For 19 point defects in crystals that contain phosphorus, the maximum gap near the Fermi level, change in volume per atom and distance to the site's neighbours were obtained from PBEsol calculations carried out with VASP, and the results are collected in the following table.

| crystal | crystal structure | defect | max. gap near the Fermi level (eV) | change in volume (%) | mean distance to neighbours (Å) |
|---|---|---|---|---|---|
| Al2AsP | R3m | N-doped, cell of 28 atoms | 1.0 | −4.628 | 1.9951 |
| Al2PN | Cm | C-doped, cell of 36 atoms | 2.0 | −2.571 | 2.0413 |
| Ga3InP4 | P-43m | Zn-doped, cell of 32 atoms | 1.2 | −0.268 | 2.3554 |
| GaInP2 | I-42d | Al-doped, cell of 32 atoms | 1.2 | 0.153 | 2.3681 |
| Ga2AsP | R3m | Si-doped, cell of 32 atoms | 0.8 | −0.261 | 2.3724 |
| Al5Sb2P3 | I-4m2 | 20% Zn | 0.2 | −1.291 | 2.3839 |
| AlGa2As2P | Pm | Si-doped, cell of 24 atoms | 0.8 | 0.908 | 2.4051 |
| AlGa2InP4 | P-42m | Ge-doped, cell of 32 atoms | 0.9 | 0.725 | 2.4219 |
| AlGa4P5 | I-4m2 | 10% Ge | 1.1 | 1.395 | 2.4400 |
| AlGaInP3 | P3m1 | Mg-doped, cell of 24 atoms | 1.1 | 1.053 | 2.4876 |
| GaAlP2 | Pmn2_1 | 12.5% Cd, +1.5% biaxial strain in the (001) plane | 1.3 | 0.712 | 2.5059 |
| Ga2InAs2P | Imm2 | 25% S | 0.2 | 0.864 | 2.5090 |
| InP | zinc blende | Hg-doped, cell of 32 atoms | 0.5 | −0.280 | 2.5287 |
| AlP | wurtzite | Sn-doped, cell of 36 atoms | 1.4 | 1.161 | 2.5386 |
| AlInAsP | R3m | Hg-doped, cell of 28 atoms | 1.0 | −0.243 | 2.5412 |
| GaP | I-4m2 | 25% Sn, +2.4% biaxial strain in the (001) plane | 1.0 | 5.122 | 2.5871 |
| Al4AsP3 | I-42m | Sn-doped, −0.5% biaxial strain in the (001) plane, cell of 32 atoms | 0.3 | 1.580 | 2.6079 |
| K3Li3AsP | R3m | Sn-doped, cell of 32 atoms | 0.4 | 2.995 | 2.7126 |
| CaCd2P2 | P-3m1 | K-doped, cell of 30 atoms | 0.9 | 1.511 | 3.0775 |

A larger distance to the site's neighbours is usually accompanied by a larger change in volume per atom in this table. An exception is Hg-doped InP compared with Si-doped AlGa2As2P. Its distance to the site's neighbours is larger: 2.5287 Å versus 2.4051 Å. Its change in volume per atom is smaller: −0.280 % versus 0.908 %.